Mean nearest-neighbour distance and ionisation energy of films with (11-20) faces

The table below lists the mean nearest-neighbour distance and ionisation energy of 15 films with (11-20) faces, calculated with LDA in CP2K 2026.2.

| crystal | crystal structure | film | mean nearest-neighbour distance (Å) | ionisation energy (eV) |
|---|---|---|---|---|
| Zn2SeS(11-20) | R3m | 7.8 Å | 2.29 | 5.9 |
| Zn7Al7Sb2P5S7(11-20) | – | 13 Å, Sb at the surface | 2.31 | 5.6 |
| InAgSe2(11-20) | P3m1 | 8.6 Å | 2.54 | 5.6 |
| Ga2AsP(11-20) | P3m1 | 7.8 Å | 2.33 | 5.4 |
| AlGaPN(11-20) | R3m | 5.3 Å | 1.96 | 5.4 |
| GaInSbP(11-20) | P3m1 | 4.2 Å | 2.41 | 5.4 |
| Al2PN(11-20) | P3m1 | 6.9 Å | 1.95 | 5.4 |
| Al3InBAs5(11-20) | R3m | 3.9 Å | 2.28 | 5.4 |
| Ga2SbP(11-20) | P3m1 | 6.1 Å | 2.39 | 5.2 |
| AlGaSbAs(11-20) | R3m | 8.3 Å | 2.47 | 5.0 |
| Y2O3(11-20) | P-3m1 | 7.3 Å | 2.14 | 4.7 |
| Ge3Sn2Te5(11-20) | – | 10 Å, Sn at the surface | 2.80 | 4.6 |
| LaYO3(11-20) | P3m1 | 7.6 Å | 2.20 | 4.4 |
| GeSn2C(11-20) | R3m | 7.8 Å | 2.24 | 4.3 |
| Ca2IN(11-20) | R-3m | 7.5 Å | 2.48 | 3.6 |

The mean nearest-neighbour distance ranges from 1.95 Å for Al2PN(11-20) to 2.80 Å for Ge3Sn2Te5(11-20). No clear relation between ionisation energy and mean nearest-neighbour distance shows up in this table.